## Crystals of space group P4mm: calculated formation energy and band gap

The following table gives formation energy and band gap for 9 crystals of space group P4mm. The values were obtained with LDA, as implemented in ABINIT.

```
crystal	formation energy (eV/atom)	band gap (eV)
Sr2ZrTiO6	-3.58	2.0
Ba2ZrTiO6	-3.57	1.9
ZrTiPb2O6	-2.70	1.7
ZrTiGe2O6	-2.51	1.4
CaSnO3	-2.43	1.7
CoNiSi2	-0.58	0.0
NiPtSi2	-0.56	0.0
NiIrSi2	-0.55	0.0
NiPdSi2	-0.52	0.0
```

In this set, Sr2ZrTiO6 has the lowest formation energy, -3.58 eV/atom, and NiPdSi2 the highest, -0.52 eV/atom. Crystals with a higher formation energy mostly have a smaller band gap.

CaSnO3 and ZrTiGe2O6 run against this tendency. The formation energy is -2.43 eV/atom for CaSnO3 and -2.51 eV/atom for ZrTiGe2O6, but the band gap of CaSnO3, 1.7 eV, is larger than that of ZrTiGe2O6, 1.4 eV. Crystals that contain oxygen, 5 in this table, reach a mean formation energy of -2.96 eV/atom. The remaining crystals have a mean of -0.55 eV/atom.